What we had here were 12 point defects in crystals that contain silicon, and for each of them we calculated the maximum shift of a host atom, defect formation energy, maximum gap near the Fermi level and outward shift of the neighbours with r2SCAN, using VASP.

```
crystal    crystal structure                                             defect  max. shift of a host atom (Å)  defect formation energy (eV)  max. gap near the Fermi level (eV)  mean outward shift of neighbours (Å)
Si3Ge3N8                 P-6                Si-on-Ge antisite, cell of 28 atoms                          0.089                        -2.607                                3.84                                -0.082
SiGe4                   C2/m                Ge-on-Si antisite, cell of 30 atoms                          0.040                        -0.025                                0.63                                 0.040
TiSiC2                  P3m1  Si-on-Ti antisite (site 2 of 2), cell of 32 atoms                          0.146                         0.487                                1.32                                -0.113
ZrSi4GeN8                I-4         N vacancy (next to 2 Si), cell of 27 atoms                          0.321                         3.407                                0.78                                -0.031
Si2GeN4               P2_1/m          N vacancy (site 2 of 4), cell of 27 atoms                          0.144                         4.013                                1.12                                -0.068
Si2C3                  I-4m2          C vacancy (site 4 of 4), cell of 49 atoms                          0.223                         4.049                                1.09                                -0.075
Cd4SiGeO8               P2/m         O vacancy (next to 1 Si), cell of 27 atoms                          0.227                         4.311                                0.57                                 0.227
YTaSi2O8                 I-4          O vacancy (site 2 of 2), cell of 23 atoms                          0.221                         5.919                                1.88                                -0.214
YScSi2O7                  C2          O vacancy (site 2 of 4), cell of 32 atoms                          0.193                         6.495                                3.22                                -0.192
SiC              zinc blende                       Si vacancy, cell of 31 atoms                          0.172                         7.956                                0.74                                 0.172
MgSiN2                 I-42d                 Si-on-N antisite, cell of 32 atoms                          0.506                         8.352                                0.71                                 0.225
Mg4SiSnO8              F-43m                       Mg vacancy, cell of 27 atoms                          0.233                         9.339                                2.91                                 0.137
```

Looking down the outward shift of the neighbours column, the O vacancy in Cd4SiGeO8 came out on top with 0.227 Å, while the O vacancy in YTaSi2O8 was at the other end with -0.214 Å. We saw maximum gap near the Fermi level run against outward shift of the neighbours in the main, so that a larger outward shift of the neighbours usually went with a smaller maximum gap near the Fermi level. One exception was the Mg vacancy in Mg4SiSnO8 against the C vacancy in Si2C3. The Mg vacancy in Mg4SiSnO8 had the larger outward shift of the neighbours (0.137 Å against -0.075 Å), yet its maximum gap near the Fermi level was larger, 2.91 eV against 1.09 eV.

The defects were neutral, and their energies were for atoms exchanged with the pure elements.